For 8 crystals of space group R-3, the maximum atomic spin moment and lattice parameter c were calculated with r2SCAN using GPAW and are given below.

| crystal | max. spin moment of an atom (μB) | c (Å) |
|---|---|---|
| NiSnO3 | 1.70 | 13.94 |
| NaSc2FeO6 | 2.60 | 13.40 |
| TiCoO3 | 2.60 | 13.86 |
| CoSnO3 | 2.62 | 14.00 |
| NaY2FeO6 | 2.62 | 12.89 |
| MgMn4S6 | 4.19 | 17.85 |
| MnSnO3 | 4.43 | 14.53 |
| MnZnC2O6 | 4.48 | 15.30 |

The maximum atomic spin moment ranges from 1.70 μB for NiSnO3 to 4.48 μB for MnZnC2O6. As a tendency, the maximum atomic spin moment is larger for the crystals with a larger lattice parameter c. NiSnO3 and NaY2FeO6 run against this tendency. The lattice parameter c is 13.94 Å for NiSnO3 and 12.89 Å for NaY2FeO6, but the maximum atomic spin moment of NiSnO3, 1.70 μB, is smaller than that of NaY2FeO6, 2.62 μB.